Density, effective hole mass and band gap of crystals that contain hafnium

Calculated quantities: density, effective hole mass and band gap. Set: 6 crystals that contain hafnium. Method: PBE. Program: GPAW 26.7.0. The mean atomic mass is not a calculated result. It follows directly from the chemical formula.

```
crystal	mean atomic mass (u)	density (g/cm³)	hole mass (mₑ)	band gap (eV)
ZrHfGe2O8 (Cmm2)	45.2	6.628	2.014	2.29
MgHfAl2O6 (Imm2)	35.3	5.952	1.303	3.87
HfSn3C4 (P-43m)	72.8	7.378	0.758	1.81
ZrHfO4 (R-3m)	55.6	8.361	0.717	3.42
ZrHfPb2O6 (P4mm)	78.0	8.771	0.613	2.20
ZrHfSe4 (Pmmn)	97.6	6.734	0.266	0.29
```

The largest value of effective hole mass is found for ZrHfGe2O8, the smallest for ZrHfSe4. The two values are 2.014 mₑ and 0.266 mₑ. Crystals with a larger effective hole mass mostly have a lower mean atomic mass. The tendency does not hold for ZrHfGe2O8 compared with MgHfAl2O6. Although the effective hole mass of ZrHfGe2O8 is larger (2.014 mₑ against 1.303 mₑ), its mean atomic mass, 45.2 u, is higher than the 35.3 u of MgHfAl2O6.